## Mean nearest-neighbour distance and density for a set of crystals that contain carbon

This table covers 9 crystals that contain carbon. The columns give mean nearest-neighbour distance and density, calculated with PBE using VASP.

| crystal | mean nearest-neighbour distance (Å) | density (g/cm³) |
|---|---|---|
| Fe4C (Pm-3m) | 2.038 | 7.33 |
| Hf4CS2N (P312) | 2.366 | 11.39 |
| ScZnInC2 (P-4m2) | 2.274 | 5.26 |
| GeSn14C (F-43m) | 2.644 | 5.52 |
| NbCr4MoC6 (P-6m2) | 2.080 | 7.02 |
| HfTi4C2N3 (Imm2) | 2.144 | 7.01 |
| ZrC2 (I4_1/amd) | 2.206 | 3.77 |
| CaCo2CO (Fmmm) | 1.996 | 4.28 |
| TaGeC2 (P6_3mc) | 2.043 | 8.57 |

The density and the mean nearest-neighbour distance show no clear relation in this table. Calculations with PBE usually overestimate volumes slightly. As a result, they underestimate densities slightly.